**Maximum shift of a host atom, maximum gap near the Fermi level and defect formation energy in point defects in crystals that contain sulfur, computed values**

Using the unnamed code with r2SCAN, maximum shift of a host atom, maximum gap near the Fermi level and defect formation energy were calculated for 9 point defects in crystals that contain sulfur. The table gives the results.

| crystal | crystal structure | defect | max. shift of a host atom (Å) | max. gap near the Fermi level (eV) | defect formation energy (eV) |
|---|---|---|---|---|---|
| Cd4SeS3 | P3m1 | Se vacancy, cell of 31 atoms | 0.6 | 1.470 | 2.98 |
| SrSO3 | P2_1/m | Li interstitial, cell of 31 atoms | 0.3 | 4.495 | 1.78 |
| Cd5SeS4 | R3m | S interstitial, cell of 31 atoms | 1.4 | 0.896 | 1.48 |
| Sn3Pb3Se5S | P3m1 | Sn vacancy (site 2 of 3), cell of 35 atoms | 0.3 | 0.379 | 0.86 |
| ZnCu2GeS4 | I-42m | Cu vacancy, cell of 31 atoms | 0.1 | 1.053 | 0.75 |
| ZnCd2S3 | Imm2 | Cd-on-Zn antisite, cell of 30 atoms | 0.2 | 1.762 | 0.35 |
| MgCdSeS | P3m1 | Se-on-S antisite, cell of 36 atoms | 0.1 | 1.988 | 0.26 |
| Sn2SeS3 | – | Se-on-S antisite (site 1 of 3), sheet, cell of 36 atoms | 0.0 | 1.281 | 0.15 |
| Cd2SeS | I-42d | Se-on-S antisite, cell of 40 atoms | 0.1 | 1.249 | 0.14 |

Within this set, the maximum shift of a host atom cannot be read off from the maximum gap near the Fermi level. Between the Sn vacancy in Sn3Pb3Se5S (0.379 eV) and the Li interstitial in SrSO3 (4.495 eV) lies the whole spread of maximum gap near the Fermi level in this table. Mean maximum gap near the Fermi level: 1.210 eV for the 6 crystals that contain selenium, 2.437 eV for all others.

All defects here are neutral, and energies refer to atoms exchanged with the pure elements.